# Computed formation energy, band gap and lattice parameter a across crystals with the spinel structure that contain nitrogen

Using r2SCAN in VASP, the formation energy, band gap and lattice parameter a were calculated for 6 crystals with the spinel structure that contain nitrogen, and the results are tabulated below. Unlike the other columns, the mean atomic mass comes from the formula alone.

| crystal | formation energy (eV/atom) | band gap (eV) | mean atomic mass (u) | a (Å) |
|---|---|---|---|---|
| Hf2SiN4 | -1.514 | 0.000 | 63.01 | 8.62 |
| Zr2SiN4 | -1.374 | 0.000 | 38.08 | 8.71 |
| SiSn2N4 | -0.171 | 2.040 | 45.93 | 8.61 |
| Ge2SiN4 | -0.382 | 2.234 | 32.77 | 8.06 |
| HfGe2N4 | -0.554 | 2.798 | 54.25 | 8.53 |
| Si2GeN4 | -0.847 | 3.708 | 26.40 | 7.90 |

Of all the entries, Zr2SiN4 has the largest lattice parameter a, at 8.71 Å. The smallest lattice parameter a, 7.90 Å, is found for Si2GeN4. Where the band gap is larger, the lattice parameter a is mostly smaller. Compare HfGe2N4 with Ge2SiN4: the band gap is 2.798 eV against 2.234 eV, so larger for HfGe2N4, while the lattice parameter a of HfGe2N4 is larger, 8.53 Å against 8.06 Å. Averaged over the 3 crystals that contain germanium, the lattice parameter a is 8.16 Å. The remaining crystals average 8.65 Å.